**Static permittivity, transverse speed of sound and longitudinal speed of sound of crystals of four elements**

Shown below are 8 crystals of four elements with their static permittivity, transverse speed of sound and longitudinal speed of sound. All values were calculated with PBEsol using VASP 6.6.1.

| crystal | structure | static relative permittivity | transverse speed of sound (km/s) | longitudinal speed of sound (km/s) |
|---|---|---|---|---|
| AlInCu2O4 | P-3m1 | 9.46 | 2.858 | 6.1 |
| Y2AsPO8 | I-4m2 | 9.76 | 3.618 | 7.0 |
| AlGa2AsP2 | Cm | 12.59 | 3.448 | 6.0 |
| BPS3O | P1 | 7.85 | 3.738 | 6.0 |
| MgZnTe2O8 | P2 | 12.21 | 3.453 | 6.3 |
| Sc2AlGaO6 | P-6m2 | 21.72 | 4.642 | 8.6 |
| LiNbAg2S4 | P-42m | 5.00 | 1.751 | 3.2 |
| Zn2BeCd3S6 | P3m1 | 9.56 | 2.307 | 4.8 |

On the whole, the longitudinal speed of sound and the transverse speed of sound rise together: where the longitudinal speed of sound is higher, the transverse speed of sound is mostly higher too. The trend does not hold everywhere. Compared with BPS3O, MgZnTe2O8 has a higher longitudinal speed of sound (6.3 km/s against 6.0 km/s), but its transverse speed of sound is lower (3.453 km/s against 3.738 km/s). The longitudinal speed of sound ranges from 3.2 km/s for LiNbAg2S4 to 8.6 km/s for Sc2AlGaO6. A mean longitudinal speed of sound of 4.7 km/s is found for the 3 crystals that contain sulfur, against 6.8 km/s for all other entries.